Band gaps of crystals that contain chlorine

Listed below are 12 crystals that contain chlorine together with their band gaps. The values come from PBE calculations performed in Elk. Structural relaxation was carried out beforehand with PBEsol, and the resulting structures were used without further change. Of the quantities listed, the mean atomic mass is the one determined by the formula and not by the calculations.

| crystal | structure | band gap (eV) | mean atomic mass (u) |
|---|---|---|---|
| RbCl | CsCl type | 5.15 | 60.46 |
| Cs2ClF | P4/mbm | 4.96 | 80.07 |
| PbCl2 | fluorite | 3.38 | 92.70 |
| Sr2NCl | R-3m | 1.86 | 56.17 |
| BaSrNCl | R3m | 1.52 | 68.60 |
| Li4PCl | R-3m | 0.75 | 15.70 |
| FeCl3 | ReO3 type | 0.73 | 40.55 |
| K2GaCuCl6 | Fm-3m | 0.00 | 42.42 |
| Cd2PCl | P3m1 | 0.00 | 72.81 |
| K2GaAuCl6 | Fm-3m | 0.00 | 55.76 |
| Cd4AsPCl2 | Pm | 0.00 | 78.30 |
| PbSbCl | P3m1 | 0.00 | 121.47 |

Averaged over the 3 crystals that contain phosphorus, the band gap is 0.25 eV. The remaining crystals average 1.96 eV. In this set of crystals, the mean atomic mass shows no clear dependence on the band gap. Calculations with PBE usually underestimate band gaps relative to measurement.